**Point defects in crystals that contain indium: gap between filled and empty levels and maximum shift of a host atom**

Each of the 8 point defects in crystals that contain indium in the table was calculated with PBE using VASP, and the columns give their gap between filled and empty levels and maximum shift of a host atom.

| crystal | crystal structure | defect | gap between filled and empty levels (eV) | max. shift of a host atom (Å) |
|---|---|---|---|---|
| AlGaInN3 | P3m1 | Ga-on-Al antisite (site 1 of 2), cell of 36 atoms | 0.578 | 0.059 |
| YGa2InO6 | R3 | In-on-Y antisite, cell of 40 atoms | 1.938 | 0.072 |
| Al2GaIn2P5 | Cm | In-on-Al antisite (site 1 of 2), cell of 30 atoms | 1.417 | 0.150 |
| GaInP2 | Cm | Ga vacancy (site 1 of 3), cell of 35 atoms | 0.000 | 0.161 |
| AlInSbAs | R3m | Sb-on-As antisite, cell of 28 atoms | 0.083 | 0.164 |
| Sc5InN6 | C2/m | N interstitial, cell of 25 atoms | 0.000 | 0.368 |
| GaInO3 | R-3 | H interstitial, cell of 41 atoms | 0.000 | 0.420 |
| Al5In2As6P | Cm | As vacancy (site 2 of 6), cell of 27 atoms | 0.000 | 0.896 |

Crystals with a larger gap between filled and empty levels tend to have a smaller maximum shift of a host atom, although the trend is not without exceptions. The In-on-Y antisite in YGa2InO6 and the Ga-on-Al antisite in AlGaInN3 show that the rule can fail. The gap between filled and empty levels is larger for the In-on-Y antisite in YGa2InO6 (1.938 eV) than for the Ga-on-Al antisite in AlGaInN3 (0.578 eV), whereas the maximum shift of a host atom is larger for the In-on-Y antisite in YGa2InO6 (0.072 Å) than for the Ga-on-Al antisite in AlGaInN3 (0.059 Å). The 5 crystals that contain gallium have a mean gap between filled and empty levels of 0.787 eV, compared with 0.028 eV for the rest.